# Density of states near the Fermi level, degree of spin polarisation near the Fermi level and net spin moment per atom for crystals of space group P6_3/mmc

For a first look at crystals of space group P6_3/mmc, the table shows the density of states near the Fermi level, degree of spin polarisation near the Fermi level and net spin moment per atom of 9 of them, as calculated with PBE in VASP. The crystal structures themselves come from an earlier relaxation with PBEsol, a separate method.

| crystal | DOS within 0.2 eV of the Fermi level (states/eV per atom) | degree of spin polarisation (%) | net moment per atom (μB) |
|---|---|---|---|
| NiPd3 | 1.86 | 67.32 | 0.5 |
| Co3Ru | 1.32 | 25.49 | 0.8 |
| MnFeSn | 1.17 | 48.28 | 1.4 |
| Co | 0.90 | 66.14 | 1.6 |
| MnOsSn | 0.85 | 13.44 | 1.0 |
| MnWSn | 0.81 | 8.32 | 0.7 |
| MnCoSn | 0.77 | 19.03 | 1.2 |
| MnGaPt | 0.58 | 31.20 | 1.1 |
| CsTiBr3 | 0.55 | 86.82 | 0.2 |

Of all the crystals in the table, Co has the largest net spin moment per atom, 1.6 μB, and CsTiBr3 has the smallest, 0.2 μB. In this table, the net spin moment per atom and the degree of spin polarisation near the Fermi level are not related in any clear way. The 3 crystals that contain cobalt have a mean net spin moment per atom of 1.2 μB. For the others, the mean is 0.8 μB.